### Computed elastic constant C33, elastic constant C13, longitudinal speed of sound and maximum zone-centre phonon frequency without LO shift across crystals that contain zinc

Each of the 9 crystals that contain zinc in the table was calculated with optPBE-vdW in VASP, and the columns give the resulting elastic constant C33, elastic constant C13, longitudinal speed of sound and maximum zone-centre phonon frequency without LO shift.

```
crystal,structure,C33 (GPa),C13 (GPa),longitudinal speed of sound (km/s),"max. phonon at Γ, no LO shift (cm⁻¹)"
NaZn2AlTe4,I-42m,42,29.27,3.361,295.3
Zn2AlAuTe4,I-42m,60,36.39,3.457,295.3
Zn2AlAgTe4,I-42m,57,34.34,3.558,295.2
ZnBeTe2,P3m1,108,22.13,4.042,438.2
ZnAlSbSe,R3m,98,26.16,4.318,332.2
Zn3Be2Se4S,I-4m2,99,49.59,4.933,524.6
ZnAlPSe,R3m,134,35.28,5.565,418.4
ZnAlSeN,R3m,217,52.67,5.854,504.9
Zn2GaPN4,I-4,253,137.13,7.545,833.2
```

The longitudinal speed of sound ranges from 3.361 km/s for NaZn2AlTe4 to 7.545 km/s for Zn2GaPN4. In this table, longitudinal speed of sound and elastic constant C33 tend to rise together. Compare Zn2AlAgTe4 and Zn2AlAuTe4: the longitudinal speed of sound is 3.558 km/s for Zn2AlAgTe4 and 3.457 km/s for Zn2AlAuTe4, yet the elastic constant C33 of Zn2AlAgTe4, 57 GPa, is lower than that of Zn2AlAuTe4, 60 GPa. Averaged over the 4 crystals that contain tellurium, the longitudinal speed of sound is 3.604 km/s, compared with 5.643 km/s for the rest.